This table covers 14 crystals of space group Cmmm. For each of them it gives the volume per atom and Fermi velocity. The values come from PBEsol calculations run in VASP.

| crystal | volume per atom (Å³) | mean Fermi velocity (×10⁵ m/s) |
|---|---|---|
| Ni3Cu | 10.58 | 2.3 |
| Fe3Pd | 12.37 | 2.5 |
| Co2NiCu | 10.62 | 2.6 |
| CoNiPt2 | 12.82 | 3.0 |
| Pt3Rh | 14.64 | 3.4 |
| Mn2NiPt | 13.29 | 3.9 |
| Cr3Mo | 12.30 | 4.8 |
| NbFe | 14.06 | 4.9 |
| VMo | 14.12 | 5.3 |
| CrW | 13.65 | 5.5 |
| WMo3 | 15.46 | 7.2 |
| AgSn3 | 23.87 | 9.3 |
| Ag3Pt | 16.18 | 9.9 |
| AuSn | 21.18 | 11.8 |

The highest Fermi velocity in the table belongs to AuSn, with 11.8 ×10⁵ m/s. The lowest belongs to Ni3Cu, with 2.3 ×10⁵ m/s. Where the volume per atom is larger, the Fermi velocity is mostly higher too.

An exception appears with Pt3Rh and CrW. With 14.64 Å³, Pt3Rh has the larger volume per atom, while CrW has 13.65 Å³. The Fermi velocity of Pt3Rh, 3.4 ×10⁵ m/s, is lower than the 5.5 ×10⁵ m/s of CrW. A further counterexample is CoNiPt2 compared with Cr3Mo. The volume per atom of CoNiPt2 is 12.82 Å³. The volume per atom of Cr3Mo is 12.30 Å³. Even so, the Fermi velocity of CoNiPt2 is lower: 3.0 ×10⁵ m/s for CoNiPt2 against 4.8 ×10⁵ m/s for Cr3Mo. The mean Fermi velocity is 3.0 ×10⁵ m/s for the 4 crystals that contain nickel. For the rest it is 6.5 ×10⁵ m/s.